Computed band gap, electron affinity and ionisation energy across sheets that contain selenium

Here we look at 10 sheets that contain selenium. Their band gap, electron affinity and ionisation energy were calculated in CP2K 2026.2 with LDA, and the table below shows the results. The crystal structures used here had been relaxed beforehand with r2SCAN+D3(BJ).

```
crystal	form	band gap (eV)	electron affinity (eV)	ionisation energy (eV)
Mo5Te2Se8	single layer	1.402	3.9	5.33
AlIn3Se4	single layer	1.546	3.9	5.47
GaSe	2 layers	1.383	4.1	5.52
MoSeS	4 layers	0.974	4.2	5.19
AgBiP2Se6	2 layers	1.212	4.3	5.51
Sb6Te7Se2	2 layers	0.456	4.7	5.16
InSe	2 layers	0.903	4.8	5.75
ScSiSe3	4 layers	1.155	5.1	6.29
ZrSeS	2 layers	0.473	5.6	6.06
ZrSn3Se8	2 layers	0.195	6.0	6.19
```

- As a rule, though not without exceptions, the crystals whose electron affinity is larger are those whose band gap is smaller.
- Contrary to this tendency, ScSiSe3 has a larger electron affinity than Sb6Te7Se2 (5.1 eV against 4.7 eV), while its band gap is larger (1.155 eV against 0.456 eV).
- As for the band gap, the two ends of the range are marked by AlIn3Se4 with 1.546 eV and by ZrSn3Se8 with 0.195 eV.